10 crystals of space group I4/m with their Debye temperature, shear modulus and elastic constant C13, calculated with PBEsol in the unnamed code.

```
crystal   elastic Debye temperature (K)  shear modulus (GPa)  C13 (GPa)
Ta4NbC4                           538.3                  186        116
Pt4W                              327.9                  126        247
CrNi4                             546.9                  118        206
Ni4W                              442.7                  109        224
Pd4W                              358.2                   96        208
Sc5As4Se                          421.7                   61         31
Nb5Se4                            348.1                   60         82
HfO2                              325.2                   46         48
ZrO2                              393.6                   39         46
Sc5GeTe4                          297.0                   38         23
```

Of all entries, Pt4W has the highest elastic constant C13 and Sc5GeTe4 the lowest elastic constant C13, with 247 GPa and 23 GPa. Crystals with a higher shear modulus mostly have a higher elastic constant C13. For Ta4NbC4 the shear modulus is higher than for Ni4W (186 GPa, 109 GPa), but the elastic constant C13 is lower (116 GPa, 224 GPa). Going down the group in Ni4W 224 GPa, Pd4W 208 GPa, Pt4W 247 GPa, elastic constant C13 changes without a steady direction.